Crystals that contain palladium, calculated density of states near the Fermi level and density

Listed: 8 crystals that contain palladium, with their density of states near the Fermi level and density from LDA calculations in GPAW 26.7.0.

```
crystal               DOS within 0.2 eV of the Fermi level (states/eV per atom)  density (g/cm³)
Li2AlPd (F-43m)                                                           0.361            4.585
Al2Pd (antifluorite)                                                      0.380            5.340
CaPd2Si2 (I4/mmm)                                                         0.527            6.160
PdB (Pnma)                                                                0.406            9.755
MnFeCo3Pd3 (Pmmm)                                                         1.272           10.553
Ag3Pd (Cmmm)                                                              0.306           11.539
LuInPd2 (Heusler)                                                         0.451           11.918
InAgAuPd (F-43m)                                                          0.315           13.219
```

The highest density belongs to InAgAuPd, at 13.219 g/cm³. The lowest belongs to Li2AlPd, at 4.585 g/cm³. No clear link between density and density of states near the Fermi level is visible here.